The table lists mean nearest-neighbour distance, ionisation energy and band gap for 10 films that contain oxygen, calculated with r2SCAN in the unnamed code.

| crystal | crystal structure | film | mean nearest-neighbour distance (Å) | ionisation energy (eV) | band gap (eV) |
|---|---|---|---|---|---|
| InCu3O2(0001) | R-3m | 13.0 Å | 1.929 | 4.4 | 0.41 |
| Li2PdO2(010) | Immm | 7.6 Å | 1.924 | 4.2 | 1.33 |
| YPO4(110) | I4_1/amd | 12.2 Å | 1.667 | 7.7 | 5.51 |
| ZnO(10-10) | wurtzite | 5.7 Å | 1.871 | 5.9 | 1.68 |
| Ba4P2O(110) | Cmce | 6.5 Å | 2.761 | 2.5 | 1.06 |
| Cs2O(11-20) | R-3m | 8.2 Å | 2.656 | 2.0 | 1.05 |
| TiO2(001) | C2/m | 12.4 Å | 1.851 | 7.2 | 2.95 |
| Cd2Ag3BiO6(010) | C2/m | 5.1 Å | 2.092 | 5.2 | 0.43 |
| ZrO2(001) | Pnma | 9.7 Å | 1.996 | 6.4 | 4.49 |
| RbSrCO3F(11-20) | P-6m2 | 5.3 Å | 1.843 | 5.4 | 4.22 |

A higher ionisation energy is mostly accompanied by a smaller mean nearest-neighbour distance. Compare Cd2Ag3BiO6(010) (ionisation energy 5.2 eV, mean nearest-neighbour distance 2.092 Å) with Li2PdO2(010) (ionisation energy 4.2 eV, mean nearest-neighbour distance 1.924 Å). Here the crystal with the higher ionisation energy has the larger mean nearest-neighbour distance. ZrO2(001) and RbSrCO3F(11-20) also run counter to the tendency. Of the two, ZrO2(001) has the higher ionisation energy (6.4 eV versus 5.4 eV), while its mean nearest-neighbour distance is larger (1.996 Å versus 1.843 Å). The largest mean nearest-neighbour distance in the table belongs to Ba4P2O(110) (2.761 Å), the smallest to YPO4(110) (1.667 Å).